A look at Fermi velocities in crystals that contain germanium

For 17 crystals that contain germanium, the Fermi velocities shown below come from calculations with LDA, run in GPAW. The atoms sit where a prior relaxation with PBE placed them. Unlike the other columns, the mean atomic mass needs no calculation, since the formula alone fixes it. Some of these crystals exist only on paper, and calculations of this kind cannot show which of them can be made.

```
crystal   structure  mean Fermi velocity (×10⁵ m/s)  mean atomic mass (u)
GeSn      NiAs type                            9.77                 95.67
NbGe2B          R3m                            6.43                 62.24
Si2GeC          R3m                            6.10                 35.20
SrAlGe        P-6m2                            5.92                 62.41
ZrTaGe2        Pmmm                            5.73                104.36
Ta2ZnGe        Pmmm                            5.04                124.98
WGe2         I4/mmm                            4.61                109.70
TaGeSnC        Pmm2                            4.51                 96.08
SiGe2Pb        P3m1                            4.49                 95.14
GePb2C         P3m1                            3.91                124.76
CdGeBiN        P3m1                            3.52                102.01
HgGeBiAs        R3m                            3.45                139.28
CoGe      CsCl type                            2.95                 65.78
TiMoGe          R3m                            2.93                 72.15
TaVGe2         R-3m                            2.86                 94.29
FeGe      NiAs type                            2.43                 64.24
VGe2B           R3m                            2.20                 51.75
```

GeSn tops the list for Fermi velocity with 9.77 ×10⁵ m/s, while VGe2B comes last with 2.20 ×10⁵ m/s. As for Fermi velocity and mean atomic mass, the table gives no sign that one tracks the other.